# Work function and density of states near the Fermi level of films that contain indium

Using LDA as implemented in CP2K 2026.2, the work function and density of states near the Fermi level of 10 films that contain indium were calculated. The results are shown below. All structures used here had first been relaxed with PBE.

```json
[
  {"crystal": "InP(001)", "crystal structure": "–", "film": "14 Å, In at the surface", "work function (eV)": 4.95, "DOS within 0.2 eV of the Fermi level (states/eV per atom)": 0.583},
  {"crystal": "InN(110)", "crystal structure": "rock salt", "film": "10.0 Å", "work function (eV)": 4.84, "DOS within 0.2 eV of the Fermi level (states/eV per atom)": 0.161},
  {"crystal": "InNi4Sb(11-20)", "crystal structure": "P-6m2", "film": "8.6 Å", "work function (eV)": 4.77, "DOS within 0.2 eV of the Fermi level (states/eV per atom)": 0.810},
  {"crystal": "InNiCu(11-20)", "crystal structure": "P3m1", "film": "4.3 Å", "work function (eV)": 4.69, "DOS within 0.2 eV of the Fermi level (states/eV per atom)": 0.801},
  {"crystal": "InNi2Sb(100)", "crystal structure": "Pmn2_1", "film": "7.7 Å", "work function (eV)": 4.67, "DOS within 0.2 eV of the Fermi level (states/eV per atom)": 0.596},
  {"crystal": "AlInBi2(11-20)", "crystal structure": "R-3m", "film": "6.4 Å", "work function (eV)": 4.32, "DOS within 0.2 eV of the Fermi level (states/eV per atom)": 0.768},
  {"crystal": "AlIn6(100)", "crystal structure": "C2/m", "film": "11.7 Å", "work function (eV)": 4.12, "DOS within 0.2 eV of the Fermi level (states/eV per atom)": 0.506},
  {"crystal": "Ti4InSbC2(11-20)", "crystal structure": "P-6m2", "film": "6.4 Å", "work function (eV)": 3.99, "DOS within 0.2 eV of the Fermi level (states/eV per atom)": 0.632},
  {"crystal": "ZrInCN(110)", "crystal structure": "P4/mmm", "film": "9.3 Å", "work function (eV)": 3.91, "DOS within 0.2 eV of the Fermi level (states/eV per atom)": 0.211},
  {"crystal": "KIn4(100)", "crystal structure": "I4/mmm", "film": "9.9 Å", "work function (eV)": 3.71, "DOS within 0.2 eV of the Fermi level (states/eV per atom)": 0.538}
]
```

No clear connection between the work function and the density of states near the Fermi level can be seen among these crystals. Of all entries, KIn4(100) has the smallest work function at 3.71 eV, and InP(001) the largest at 4.95 eV.